### Point defects in crystals that contain oxygen: calculated distance to the site's neighbours and maximum gap near the Fermi level

I ran PBE+D3(BJ) calculations in CP2K for 14 point defects in crystals that contain oxygen and collected their distance to the site's neighbours and maximum gap near the Fermi level in the table below.

| crystal | crystal structure | defect | mean distance to neighbours (Å) | max. gap near the Fermi level (eV) |
|---|---|---|---|---|
| K3GaO3 | C2/m | Ba-doped, cell of 28 atoms | 2.7750 | 2.461 |
| BaO2 | I4/mmm | Sr-doped, cell of 24 atoms | 2.7040 | 2.346 |
| Na2CaOF2 | P4/mmm | K-doped, +1% biaxial strain in the (001) plane, cell of 24 atoms | 2.4623 | 2.234 |
| SiGeN2O | Cm | S-doped, cell of 30 atoms | 2.2734 | 2.267 |
| MgO | rock salt | 12.5% F | 2.2244 | 3.472 |
| MgGa4CdO8 | F-43m | 25% Sn | 2.1695 | 1.435 |
| SnSiO4 | Cmmm | 25% Ga | 2.0113 | 1.652 |
| CaLi2GeSO3 | Cm | Sb-doped, cell of 32 atoms | 2.0088 | 1.737 |
| Al2O3 | R-3c | Ga-doped, cell of 40 atoms | 1.9968 | 5.571 |
| K3BiO3 | P2_13 | As-doped, cell of 28 atoms | 1.8210 | 2.663 |
| SiO2 | rutile | 12.5% N, +1% biaxial strain in the (001) plane | 1.8175 | 3.198 |
| PbO | – | 6.25% Al, sheet | 1.7899 | 2.474 |
| NaNO3 | R-3c | 25% Ge | 1.7154 | 2.266 |
| In2Si2O7 | C2/m | 14.3% N | 1.6820 | 0.875 |

Within this table, the distance to the site's neighbours does not follow the maximum gap near the Fermi level in either direction. Ba-doped K3GaO3 has the largest distance to the site's neighbours in the table, at 2.7750 Å, and In2Si2O7 with 14.3% N the smallest distance to the site's neighbours, at 1.6820 Å. I compared K-doped Na2CaOF2 and NaNO3 with 25% Ge: the maximum gap near the Fermi level is 2.234 eV for K-doped Na2CaOF2 and 2.266 eV for NaNO3 with 25% Ge, nearly equal, while the distance to the site's neighbours is 2.4623 Å for K-doped Na2CaOF2 and 1.7154 Å for NaNO3 with 25% Ge.